## Worked example: work function and density of states near the Fermi level of films with (010) faces

We start with a table of 6 films with (010) faces. Its columns show the work function and density of states near the Fermi level, each calculated with CP2K at the PBEsol level. Before these calculations, the crystal structures were relaxed with a different method, LDA.

| crystal | crystal structure | film | work function (eV) | DOS within 0.2 eV of the Fermi level (states/eV per atom) |
|---|---|---|---|---|
| TiSi2(010) | Fddd | 10.2 Å | 4.8 | 0.52 |
| WMo2(010) | Cmmm | 13.2 Å | 5.0 | 0.67 |
| Si4Ge3C(010) | Cm | 7.3 Å | 4.9 | 0.21 |
| RbKRe4As4(010) | C2/m | 5.9 Å | 3.9 | 0.97 |
| CaSn(010) | Cmcm | 16.9 Å | 2.6 | 0.48 |
| LiMg2Sn(010) | Cm | 8.1 Å | 3.8 | 0.22 |

Knowing the density of states near the Fermi level of a crystal in this table tells us little about its work function. Of the crystals in the table, RbKRe4As4(010) has the highest density of states near the Fermi level, at 0.97 states/eV per atom, and Si4Ge3C(010) has the lowest, at 0.21 states/eV per atom.